Consider the 9 crystals of space group P6_3/mcm that contain silicon in the table below, whose lattice parameter a and density have been obtained from PBEsol calculations run in GPAW. The mean atomic mass is simply obtained from the formula of each crystal, not from the calculations.

| crystal | mean atomic mass (u) | a (Å) | density (g/cm³) |
|---|---|---|---|
| Zr3W2Si3 | 91 | 7.6682 | 9.05 |
| Ti3V2Si3 | 41 | 7.2803 | 4.87 |
| Zr3Ta2Si3 | 90 | 7.7674 | 8.56 |
| Ti2Nb3Si3 | 57 | 7.4685 | 6.22 |
| Ta5Si3 | 124 | 7.4722 | 13.00 |
| Hf3W2Si3 | 123 | 7.6198 | 12.55 |
| Nb5Si3 | 69 | 7.5068 | 7.15 |
| Mn5Si3 | 45 | 6.6805 | 6.79 |
| Ti3W2Si3 | 74 | 7.3574 | 8.28 |

Of all the crystals in the table, Zr3Ta2Si3 has the largest lattice parameter a, 7.7674 Å, and Mn5Si3 the smallest, 6.6805 Å. As a rule, though not without exceptions, a larger lattice parameter a goes together with a higher mean atomic mass in this table. A case that runs against it is Zr3Ta2Si3, whose lattice parameter a of 7.7674 Å exceeds the 7.4722 Å of Ta5Si3, while its mean atomic mass of 90 u is lower than the value for Ta5Si3, 124 u.